Density and mean nearest-neighbour distance of crystals of space group P6_3/mmc

For 12 crystals of space group P6_3/mmc we calculated the density and mean nearest-neighbour distance with r2SCAN-L, using VASP. The results are collected in the table below. The mean atomic mass is listed for reference only. It is taken from the formula and was not calculated.

| crystal | density (g/cm³) | mean atomic mass (u) | mean nearest-neighbour distance (Å) |
|---|---|---|---|
| Rh | 12.15 | 103 | 2.709 |
| Hf2S | 11.15 | 130 | 2.630 |
| Ag3Sn | 9.50 | 111 | 2.978 |
| MoP | 7.21 | 63 | 2.460 |
| Zr2S | 5.81 | 72 | 2.657 |
| Ti2GaN | 5.76 | 45 | 2.255 |
| Sn | 5.53 | 119 | 2.847 |
| Ge | 5.14 | 73 | 2.475 |
| MgCrN2 | 5.05 | 26 | 2.029 |
| GaSe | 4.89 | 74 | 2.687 |
| Ti2SiN | 4.66 | 34 | 2.230 |
| C | 3.50 | 12 | 1.541 |

Of the crystals listed, Rh has the highest density (12.15 g/cm³) and C has the lowest density (3.50 g/cm³). In most rows, a higher mean atomic mass is paired with a higher density. Treat this as a tendency, not a rule. A counterexample: GaSe (mean atomic mass 74 u, density 4.89 g/cm³) and Ti2GaN (mean atomic mass 45 u, density 5.76 g/cm³). The mean atomic mass of GaSe is higher, yet its density is lower. Although the atoms of GaSe are heavier than those of Ti2GaN, GaSe has the lower density. Its volume per atom is 25.26 Å³, compared with 12.94 Å³ for Ti2GaN, and since density is mean atomic mass over volume per atom, this difference in volume decides the comparison. Sn and MoP form a further exception. Sn has 119 u for its mean atomic mass and MoP has 63 u, so the mean atomic mass of Sn is higher. Even so, Sn has a density of 5.53 g/cm³, which is lower than the 7.21 g/cm³ of MoP. The heavier atoms of Sn would by themselves raise its density relative to MoP. This is outweighed by the room they take up: 35.64 Å³ per atom for Sn, 14.62 Å³ for MoP. That is why Sn ends up less dense.